The table lists interlayer binding energy and minimum direct gap for 6 sheets that contain selenium, calculated with LDA in SIESTA 5.4.2.

```
crystal                           form  binding energy of the two layers (J/m²)  minimum direct gap (eV)
Bi2TeSe2          parallel, Se over Te                                     0.33                      0.7
ZnSnSe2     parallel, Se over a hollow                                     0.26                      0.8
Ga2TeSe           parallel, Te over Se                                     0.09                      0.9
PtSe2          turned 180°, Se over Se                                     0.20                      1.0
MoSeS     turned 180°, S over a hollow                                     0.27                      1.2
MoSe2             parallel, Se over Mo                                     0.28                      1.5
```

The interlayer binding energy ranges from 0.09 J/m² for Ga2TeSe to 0.33 J/m² for Bi2TeSe2. Interlayer binding energy and minimum direct gap look unrelated across these entries.